**Band gaps computed for crystals of three elements**

GPAW was used to calculate the band gaps of 21 crystals of three elements with TASK, and the results were entered in the table. The crystal structures had been relaxed beforehand with HSE06. Mean atomic masses were taken from the composition given by each formula and were not part of the calculated results.

```
crystal           mean atomic mass (u)  band gap (eV)
Ca2SiO4 (I4/mmm)                 24.61            6.0
Ca2HfO4 (I4/mmm)                 46.09            4.9
NbInO4 (P2/c)                    45.29            4.4
ScInO3 (Pmn2_1)                  41.55            3.9
Mg4TeSe3 (Pm-3m)                 57.72            3.4
CaMnF6 (Fm-3m)                   26.13            3.3
Ca5TeSe4 (I4/m)                  64.39            3.3
CaTiO3 (I4/mcm)                  27.19            3.1
MgMnF6 (Fm-3m)                   24.15            2.8
GaCuS2 (I-42d)                   49.35            1.8
AlInAs2 (P3m1)                   72.91            1.8
AlCuTe2 (P-4m2)                  86.43            1.8
CuSbS2 (Pnma)                    62.36            1.3
ZnSiSb2 (I-42d)                  84.25            1.3
GaAgTe2 (I-42d)                 108.20            1.2
Ge3PbTe4 (Cm)                   116.94            1.1
SnPb5S6 (C2/m)                  112.26            1.1
Ge3PbTe4 (Pm)                   116.94            1.0
SnPb5Se6 (C2/m)                 135.71            1.0
CuInS2 (I-42d)                   60.62            0.9
AlCuTe2 (Pmn2_1)                 86.43            0.9
```

A mean band gap of 4.5 eV was found for the 5 crystals that contain oxygen, compared with 1.8 eV for the remainder. A larger band gap mostly went together with a lower mean atomic mass. An exception was Ca2HfO4: its band gap of 4.9 eV was larger than the 2.8 eV of MgMnF6, yet its mean atomic mass, 46.09 u, was higher than that of MgMnF6, 24.15 u.